# Table of net spin moment per atom and degree of spin polarisation near the Fermi level for crystals of two elements

This table covers 10 crystals of two elements. For each crystal it gives net spin moment per atom and degree of spin polarisation near the Fermi level. The values come from optB86b-vdW calculations run in VASP 6.6.1. The crystal structures were relaxed beforehand with PBE.

| crystal | net moment per atom (μB) | degree of spin polarisation (%) |
|---|---|---|
| NiCu (R-3m) | 0.06 | 18 |
| AlFe (CsCl type) | 0.35 | 74 |
| FeB (Pnma) | 0.57 | 74 |
| MnZn3 (Cu3Au type) | 0.63 | 26 |
| CoCu (WC type) | 0.77 | 67 |
| V2Te3 (R-3) | 0.81 | 85 |
| Mn2P (P-62m) | 1.16 | 48 |
| Mn2As (P-62m) | 1.67 | 64 |
| Mn2Sb (P-62m) | 1.78 | 72 |
| FeCo3 (Pmm2) | 1.79 | 66 |

The net spin moment per atom does not follow the degree of spin polarisation near the Fermi level in any clear way here. The series Mn2P 48 %, Mn2As 64 %, Mn2Sb 72 % replaces one element by the next one down its group. Each step raises the degree of spin polarisation near the Fermi level.